Calculated quantities: net spin moment per atom and degree of spin polarisation near the Fermi level. Set: 9 crystals of space group I4/mmm. Method: AM05. Program: VASP 6.6.1. The crystal structures were relaxed beforehand with PBEsol.

```
crystal	net moment per atom (μB)	degree of spin polarisation (%)
BaCo2As2	0.024	5.32
KFe2As2	0.270	64.98
ZrFe2Ge2	0.384	51.93
K2CoF4	0.428	99.98
ThMn2Si2	0.692	18.31
BaMn2As2	0.699	17.98
ZrGa2Fe2	0.816	3.38
ZrFe2Sn2	1.016	50.63
Co3Cu	1.232	76.14
```

Sorting the entries by net spin moment per atom does not produce any recognizable order in degree of spin polarisation near the Fermi level.